This table holds calculated values, not measured ones: the band gaps of 12 crystals that contain selenium, obtained with WC in PySCF. For the structures themselves I relied on a prior relaxation with PBE+D3(BJ). I did not calculate the mean atomic mass. It comes directly from the chemical formula.

```
crystal             band gap (eV)  mean atomic mass (u)
WSe2 (P6_3/mmc)             0.809                   114
WMoSe4 (P-6m2)              0.735                    99
MoSeS (Pc)                  0.730                    69
MoSe2 (P6_3/mmc)            0.700                    85
W4Se3S5 (P3m1)              0.664                    94
MoSeS (Pm)                  0.659                    69
MoSeS (R3m)                 0.644                    69
W2Mo2TeSe7 (P3m1)           0.578                   103
Re2Mo2Se3S5 (Pm)            0.000                    80
TaBiSe4 (P-6m2)             0.000                   118
TaWSe2S2 (P3m1)             0.000                    98
Nb2Mo2Se5S3 (P3m1)          0.000                    72
```

As far as this table goes, the mean atomic mass does not follow the band gap in any recognisable way. WMoSe4 and MoSeS (Pc) have nearly the same band gap, 0.735 eV and 0.730 eV, but clearly different mean atomic masses: 99 u and 69 u. These calculations cannot tell us whether every one of these crystals can actually be made. Some are known only on paper.